**Summary of density of states near the Fermi level and mean nearest-neighbour distance in crystals that contain zirconium**

Using Quantum ESPRESSO with WC, we computed the density of states near the Fermi level and mean nearest-neighbour distance of 10 crystals that contain zirconium. The table summarizes the results. The mean atomic mass is not a calculated result but follows from the formula.

| crystal | DOS within 0.2 eV of the Fermi level (states/eV per atom) | mean nearest-neighbour distance (Å) | mean atomic mass (u) |
|---|---|---|---|
| ZrTiN2 (P-6m2) | 0.28 | 2.179 | 41.78 |
| Y3ZrN4 (Cmmm) | 0.15 | 2.347 | 51.75 |
| ZrNbN2 (P-6m2) | 0.38 | 2.220 | 53.04 |
| ZrTi5 (P-6m2) | 1.01 | 2.838 | 55.09 |
| ZrCo2 (cubic Laves) | 1.22 | 2.546 | 69.70 |
| ZrZn3 (Cu3Au type) | 0.65 | 2.829 | 71.84 |
| ZrHfN2 (P-6m2) | 0.26 | 2.263 | 74.43 |
| ZrNb2 (cubic Laves) | 1.79 | 2.909 | 92.35 |
| Zr2Ta2CN (P3m1) | 0.61 | 2.209 | 95.06 |
| ZrHf (WC type) | 0.91 | 3.131 | 134.86 |

Looking across the table, mean nearest-neighbour distance and density of states near the Fermi level mostly move together, a larger mean nearest-neighbour distance usually meaning a higher density of states near the Fermi level. Y3ZrN4 runs against this trend: its mean nearest-neighbour distance is larger than that of Zr2Ta2CN (2.347 Å against 2.209 Å), yet its density of states near the Fermi level, at 0.15 states/eV per atom, is lower than the 0.61 states/eV per atom of Zr2Ta2CN.